**Calculated band gap and mean nearest-neighbour distance of sheets that contain hafnium**

What follows is a table of band gap and mean nearest-neighbour distance for 6 sheets that contain hafnium, computed with CP2K at the optB88-vdW level.

| crystal | band gap (eV) | mean nearest-neighbour distance (Å) |
|---|---|---|
| HfTiS4 | 0.5 | 2.47 |
| ZrHfSnSe5S | 0.5 | 2.63 |
| HfTiSe4 | 0.0 | 2.61 |
| Hf2GeSnO6 | 3.5 | 2.07 |
| HfTiTe4 | 0.0 | 2.83 |
| HfSiTe | 0.0 | 2.78 |

Across the table, crystals with a larger band gap tend to have a smaller mean nearest-neighbour distance, although the trend is not strict. An example that runs the other way is ZrHfSnSe5S, whose band gap of 0.5 eV is larger than the 0.0 eV of HfTiSe4, while its mean nearest-neighbour distance, 2.63 Å, is larger than the 2.61 Å found for HfTiSe4. The mean nearest-neighbour distance is largest for HfTiTe4, with 2.83 Å, and smallest for Hf2GeSnO6, with 2.07 Å.